## Crystals of space group P-6m2, maximum atomic spin moment, volume per atom and density

Here are calculated maximum atomic spin moment, volume per atom and density for 6 crystals of space group P-6m2. The calculations were done with r2SCAN+rVV10 in the unnamed plane-wave code. The mean atomic mass is not a calculated result. It follows from the formula.

| crystal | mean atomic mass (u) | max. spin moment of an atom (μB) | volume per atom (Å³) | density (g/cm³) |
|---|---|---|---|---|
| LaVSe4 | 84.3 | 2.190 | 26.1 | 5.4 |
| VBiSe4 | 96.0 | 1.250 | 24.2 | 6.6 |
| VSbSe4 | 81.4 | 1.199 | 23.4 | 5.8 |
| VAsSe4 | 73.6 | 1.079 | 21.8 | 5.6 |
| MnBrN | 49.6 | 4.423 | 18.6 | 4.4 |
| NbReS4 | 67.9 | 0.304 | 18.6 | 6.1 |

Where the mean atomic mass is higher, the volume per atom is usually larger too. VBiSe4 does not fit the trend. Compared with LaVSe4, its mean atomic mass is higher (96.0 u against 84.3 u), while its volume per atom is smaller (24.2 Å³ against 26.1 Å³). I find a steady rise in volume per atom along VAsSe4 21.8 Å³, VSbSe4 23.4 Å³, VBiSe4 24.2 Å³, as one element moves down its group.